Here the calculated outward shift of the neighbours and maximum shift of a host atom are shown for 10 point defects in crystals that contain aluminium. The values come from EAM calculations carried out in LAMMPS.

| crystal | crystal structure | defect | mean outward shift of neighbours (Å) | max. shift of a host atom (Å) |
|---|---|---|---|---|
| Al7Cu | Cmmm | Cu-on-Al antisite (next to 11 Al and 1 Cu), cell of 32 atoms | 0.0 | 0.04 |
| Al4Cu | I4/mmm | Al-on-Cu antisite, cell of 25 atoms | 0.0 | 0.07 |
| Al2Cu | Cmmm | Cu vacancy, cell of 35 atoms | 0.0 | 0.05 |
| MgAlAu2 | P6_3/mmc | Au-on-Al antisite, cell of 32 atoms | 0.0 | 0.03 |
| Al5Cu | P-3m1 | Cu-on-Al antisite (site 3 of 3), cell of 24 atoms | 0.0 | 0.07 |
| Al3Ni2 | P-3m1 | Ni-on-Al antisite (6-fold site), cell of 30 atoms | 0.1 | 0.18 |
| AlCuAg | P3m1 | Ag-on-Al antisite, cell of 27 atoms | 0.0 | 0.01 |
| Al6CuPt | P4/mmm | Al-on-Pt antisite, cell of 32 atoms | 0.0 | 0.04 |
| Al4Ni | R-3m | Ni vacancy, cell of 34 atoms | -0.1 | 0.09 |
| AlAg | Pm | Ag vacancy (site 4 of 4), cell of 31 atoms | -0.1 | 0.07 |

The values in the table do not show any clear tendency linking the maximum shift of a host atom with the outward shift of the neighbours. The two ends of the maximum shift of a host atom column are the Ni-on-Al antisite in Al3Ni2, whose value of 0.18 Å is the largest, and the Ag-on-Al antisite in AlCuAg, whose value of 0.01 Å is the smallest.